The table lists the heat capacity at 300 K, formation energy, minimum optical phonon frequency and linear thermal expansion coefficient at 300 K of 9 crystals with the half-Heusler structure, all calculated with PBEsol in VASP 6.6.1.

| crystal | isobaric heat capacity at 300 K (J/(K·mol of atoms)) | formation energy (eV/atom) | min. optical phonon at Γ (cm⁻¹) | linear thermal expansion at 300 K (×10⁻⁶/K) |
|---|---|---|---|---|
| LuPtSb | 24.6 | -1.179 | 140 | 9.2 |
| MgCuBi | 24.7 | -0.137 | 144 | 17.0 |
| TiPtSn | 23.7 | -0.860 | 184 | 7.2 |
| ZrPdGe | 23.8 | -0.825 | 188 | 7.6 |
| NbRuSb | 23.5 | -0.415 | 189 | 5.9 |
| TiNiGe | 22.8 | -0.743 | 246 | 8.0 |
| LiMgAs | 22.7 | -0.739 | 248 | 15.3 |
| TiPtSi | 22.4 | -0.989 | 258 | 6.3 |
| LiAlSn | 23.0 | -0.198 | 260 | 14.4 |

The minimum optical phonon frequency and the heat capacity at 300 K largely run against each other: a higher minimum optical phonon frequency usually comes with a lower heat capacity at 300 K. One exception is LiAlSn, which has a higher minimum optical phonon frequency than LiMgAs (260 cm⁻¹ against 248 cm⁻¹) but a higher heat capacity at 300 K (23.0 J/(K·mol of atoms) against 22.7 J/(K·mol of atoms)). At 24.7 J/(K·mol of atoms), the heat capacity at 300 K of MgCuBi is the highest in the table. At the other end stands TiPtSi, whose heat capacity at 300 K of 22.4 J/(K·mol of atoms) is the lowest. If we separate the 3 crystals that contain titanium from the rest, their mean heat capacity at 300 K is 23.0 J/(K·mol of atoms), compared with 23.7 J/(K·mol of atoms) for the rest.